**Calculated band gaps of crystals of three elements**

For 6 crystals of three elements, the band gaps were calculated with r2SCAN+D3(BJ) using VASP, and the results are collected in the following table. The crystal structures were relaxed beforehand with a different method, PBE+D3(BJ). The mean atomic mass needs no calculation, since it is determined by the formula of each crystal.

```
crystal,structure,mean atomic mass (u),band gap (eV)
Hg2BrN,R3m,124,0.000
Ga4GeTe7,P-3m1,104,0.000
In2BiSb,P4mm,140,0.000
Bi4Te3S3,Cm,131,0.639
AlB3N4,Imm2,14,2.851
AlB3N4,P-6m2,14,3.917
```

The mean atomic mass and the band gap tend to move in opposite directions: most crystals with a higher mean atomic mass have a smaller band gap. The comparison of Bi4Te3S3 with Ga4GeTe7 runs against this pattern. Although Bi4Te3S3 has a higher mean atomic mass (131 u versus 104 u), its band gap of 0.639 eV is larger than that of Ga4GeTe7 (0.000 eV). The mean band gap is 2.256 eV among the 3 crystals that contain nitrogen and 0.213 eV among those that do not.